Listed below are the density, minimum direct gap and volume per atom of 7 crystals of space group P2/c. The numbers come from calculations with r2SCAN+D3(BJ) as the method and the unnamed code as the code. The mean atomic mass is given for reference and is obtained from the formula alone.

```
crystal  mean atomic mass (u)  density (g/cm³)  minimum direct gap (eV)  volume per atom (Å³)
H8C13O                      8              1.5                      2.7                  9.31
H8C13S                      9              1.5                      2.6                 10.19
H8SeC13                    11              1.7                      2.5                 10.63
TeH8C13                    13              1.9                      2.4                 11.40
ScNbO4                     34              4.8                      4.1                 11.53
ScTaO4                     48              6.9                      4.7                 11.55
YTaO4                      56              7.6                      5.0                 12.15
```

A mean density of 1.6 g/cm³ is found for the 4 crystals that contain carbon, compared with 6.4 g/cm³ for all others. As a rule, where the mean atomic mass is higher, the density is higher too.